# Results for single layers that contain sulfur: work function and density of states near the Fermi level

The table lists work function and density of states near the Fermi level for 10 single layers that contain sulfur, calculated with LDA in SIESTA. Structures used here come from an earlier relaxation with PBE+D3(BJ).

```
crystal,work function (eV),DOS within 0.2 eV of the Fermi level (states/eV per atom)
NbMo2S6,6.12,0.44
Ta4MoS10,6.08,0.51
TaS2,6.25,0.76
ZrTaS4,5.40,0.37
NbS2,6.29,0.86
NbW2S6,6.04,0.39
ZrMoS4,6.27,0.60
Ta2PdS6,5.70,0.16
Nb2PdS6,5.73,0.17
TaMoS4,6.07,0.46
```

NbS2 has the largest work function, at 6.29 eV. ZrTaS4 has the smallest, at 5.40 eV. Crystals with a larger work function tend to have a higher density of states near the Fermi level as well. Compared with Ta4MoS10, NbMo2S6 has a larger work function (6.12 eV against 6.08 eV) but a lower density of states near the Fermi level (0.44 states/eV per atom against 0.51 states/eV per atom), contrary to the tendency.